## Densities of states near the Fermi level across a set of crystals of space group Cmmm

For 16 crystals of space group Cmmm I calculated the densities of states near the Fermi level with PBE, using CP2K 2026.2. The results are in the table. The structures were not relaxed in these runs, as that had already been done with PBEsol. The mean atomic mass did not need a calculation and simply followed from the chemical formula.

```
crystal    DOS within 0.2 eV of the Fermi level (states/eV per atom)  mean atomic mass (u)
Ta2VW3                                                          0.76                160.73
LaLuMgGe2                                                       0.29                 96.69
LuYMgGe2                                                        0.27                 86.69
ZrHf3N4                                                         0.29                 85.34
Al5Co2Pt3                                                       0.42                 83.80
Ni3PtGe4                                                        0.49                 82.71
NbMn                                                            1.09                 73.92
TaWO4                                                           0.43                 71.46
HfWO4                                                           0.72                 71.05
NbWO4                                                           0.49                 56.79
TaNbO4                                                          0.48                 56.31
Al5Co2Ni3                                                       0.47                 42.89
Al3CoNi2                                                        0.60                 42.88
NbCoO4                                                          0.34                 35.97
ScTi3N4                                                         0.38                 30.57
ScTi3C4                                                         0.27                 29.58
```

In this table the mean atomic mass and the density of states near the Fermi level showed no clear relation.